### Table of change in volume per atom, distance to the site's neighbours and maximum gap near the Fermi level for point defects in crystals that contain magnesium

Calculations with PBE in the unnamed code give the change in volume per atom, distance to the site's neighbours and maximum gap near the Fermi level of the 10 point defects in crystals that contain magnesium shown in the table.

```
crystal        crystal structure                      defect  change in volume (%)  mean distance to neighbours (Å)  max. gap near the Fermi level (eV)
LiMgP                      P-62m                    5.56% Te                   2.3                           2.8808                                 0.3
Mg2ZnCd4HgTe8               Imm2                    6.25% Sb                   0.0                           2.7823                                 0.4
MgZn5O6                       Cm  Ag-doped, cell of 36 atoms                   1.6                           2.2400                                 0.8
MgZn3O4                       Cm  La-doped, cell of 32 atoms                   5.2                           2.2577                                 1.0
Mg2ZnSe2S                  I-4m2                    11.1% As                   1.1                           2.6738                                 1.1
Mg3Cd3Se5S                  P3m1  Cl-doped, cell of 48 atoms                   0.9                           2.8180                                 1.2
MgZnSe2                      R3m  Ag-doped, cell of 28 atoms                   1.0                           2.6489                                 1.4
MgO                     wurtzite                     2.78% N                   0.3                           2.0640                                 2.0
Mg2SiO4                   spinel  Ag-doped, cell of 56 atoms                   1.6                           2.2510                                 3.2
MgHfSi2O7                     C2   B-doped, cell of 33 atoms                  -1.9                           1.4876                                 4.4
```

A larger maximum gap near the Fermi level mostly goes with a smaller distance to the site's neighbours in this table. The trend does not hold for every pair. Cl-doped Mg3Cd3Se5S has the larger maximum gap near the Fermi level (1.2 eV against 0.8 eV), yet its distance to the site's neighbours is larger than that of Ag-doped MgZn5O6 (2.8180 Å against 2.2400 Å). The distance to the site's neighbours ranges from 1.4876 Å for B-doped MgHfSi2O7 to 2.8808 Å for LiMgP with 5.56% Te.